The values in the following table are Poisson's ratio and volume per atom for 15 crystals that contain nitrogen, all computed with PET-OMat-S+D3(BJ) in UPET. Some of these crystals exist only on paper, and calculations of this kind cannot show whether all of them can be made.

| crystal | structure | Poisson's ratio | volume per atom (Å³) |
|---|---|---|---|
| AlN | NiAs type | 0.20 | 8.4 |
| ScAlN2 | Pmmn | 0.22 | 9.8 |
| Al2GaInN4 | P4/mmm | 0.22 | 9.9 |
| Sc3Al2N5 | Immm | 0.21 | 10.1 |
| Sc2AlGaN4 | P4/mmm | 0.20 | 10.2 |
| TaNbN2 | C2 | 0.23 | 10.8 |
| Sc2GaIn2N5 | R3m | 0.28 | 11.5 |
| Sc2GaIn2N5 | Cm | 0.26 | 11.5 |
| Si3Ge2SnN8 | Pm | 0.28 | 11.9 |
| Hf2CN4 | P-3m1 | 0.41 | 12.2 |
| AlGa4In2N7 | Imm2 | 0.27 | 12.4 |
| Al2GaIn2N5 | Cm | 0.27 | 12.5 |
| AlIn3N4 | P-43m | 0.29 | 14.2 |
| ScIn2N3 | Cmc2_1 | 0.34 | 15.2 |
| ZnCdNCl | P3m1 | 0.42 | 20.0 |

Hf2CN4 and AlGa4In2N7 are almost equal in volume per atom, at 12.2 Å³ and 12.4 Å³, but clearly apart in Poisson's ratio, at 0.41 and 0.27. There is a tendency for volume per atom and Poisson's ratio to go up together, with some exceptions. The tendency does not hold for Sc2AlGaN4 and ScAlN2. Although Sc2AlGaN4 has the larger volume per atom, 10.2 Å³ compared with 9.8 Å³, its Poisson's ratio of 0.20 is lower than the 0.22 of ScAlN2. Averaged over the 8 crystals that contain aluminium, the Poisson's ratio is 0.24. For the rest it is 0.32.